Results for crystals of four elements: Fermi velocity and density of states near the Fermi level

For 6 crystals of four elements, I calculated the Fermi velocity and density of states near the Fermi level with optB88-vdW as implemented in VASP. The results are collected in the following table. I took the geometries from a prior relaxation with PBE+D3(BJ).

| crystal | structure | mean Fermi velocity (×10⁵ m/s) | DOS within 0.2 eV of the Fermi level (states/eV per atom) |
|---|---|---|---|
| AuSbSeS | R3m | 4.07 | 0.7 |
| AuAsPF | P3m1 | 3.81 | 0.6 |
| AuSbPF | P3m1 | 4.96 | 0.5 |
| AuBiPF | P3m1 | 5.23 | 0.5 |
| AuBiSeS | R3m | 4.11 | 0.3 |
| GaAuSeS | R3m | 3.42 | 0.2 |

I could not identify a clear trend linking the Fermi velocities to the densities of states near the Fermi level in this set.